### Crystals that contain selenium compared by band gaps

Calculations with HSE06 in VASP supplied the band gaps shown for the 10 crystals that contain selenium in this table. All structures were first relaxed with PBEsol, and the properties were then calculated on those geometries. Mean atomic masses are listed for reference. They follow from the formulas rather than from the calculations.

```
crystal                band gap (eV)  mean atomic mass (u)
Pb3TeSeS (I4mm)                 0.63                143.37
Hg2SeS (P4/mmm)                 0.00                128.05
PtSeS (P2_1/c)                  1.86                102.04
ZnCd3TeSe3 (P3m1)               1.52                 95.89
AlAgTeSe (I2_12_12_1)           1.99                 85.36
MgGa2Se4 (I-4)                  2.95                 68.52
K2Se (antifluorite)             3.12                 52.39
K5NaSe3 (P-62m)                 2.05                 50.60
Li2Se (antifluorite)            3.84                 30.95
Li4SeS (P4/mmm)                 3.87                 23.13
```

The band gap ranges from 0.00 eV for Hg2SeS to 3.87 eV for Li4SeS. As a rule, though with exceptions, a crystal whose band gap is larger has a lower mean atomic mass. Among the crystals that break the pattern are Pb3TeSeS and Hg2SeS, where a larger band gap for Pb3TeSeS (0.63 eV against 0.00 eV) goes with a higher mean atomic mass (143.37 u against 128.05 u). The 3 crystals that contain tellurium have a mean band gap of 1.38 eV, while the remaining ones average 2.53 eV. The calculations leave open whether all of these crystals can be prepared, and some of them exist only as computed structures.